The table below lists the density and Fermi velocity of 12 crystals of space group R3m that contain carbon, which I calculated with r2SCAN in the unnamed code.

```
crystal,density (g/cm³),mean Fermi velocity (×10⁵ m/s)
ZrTaCN,10.6,7.6
HfTaCN,14.0,7.8
TiWSiC,8.7,3.9
HfNbC,10.3,4.1
VWCO,10.6,4.4
TiNbC,6.2,3.5
Nb2AlC,6.4,5.2
ZrNbC,7.0,4.1
TiWGeC,9.8,4.4
TaWC,15.9,5.4
VWC2,8.9,4.0
VMoC2,5.9,3.5
```

Of the crystals in the table, TaWC has the highest density (15.9 g/cm³) and VMoC2 the lowest (5.9 g/cm³). Broadly, I see Fermi velocity and density rising and falling together here, in the sense that a higher Fermi velocity tends to come with a higher density. I would point to Nb2AlC and HfNbC as a case that goes against this. Although Nb2AlC has the higher Fermi velocity (5.2 ×10⁵ m/s, compared with 4.1 ×10⁵ m/s), its density (6.4 g/cm³) is lower than that of HfNbC (10.3 g/cm³). Of the crystals in the table, 3 contain tantalum. Their mean density is 13.5 g/cm³, against 8.2 g/cm³ for the remaining ones. The density grows steadily along TiNbC 6.2 g/cm³, ZrNbC 7.0 g/cm³, HfNbC 10.3 g/cm³, as the changing element moves down its group.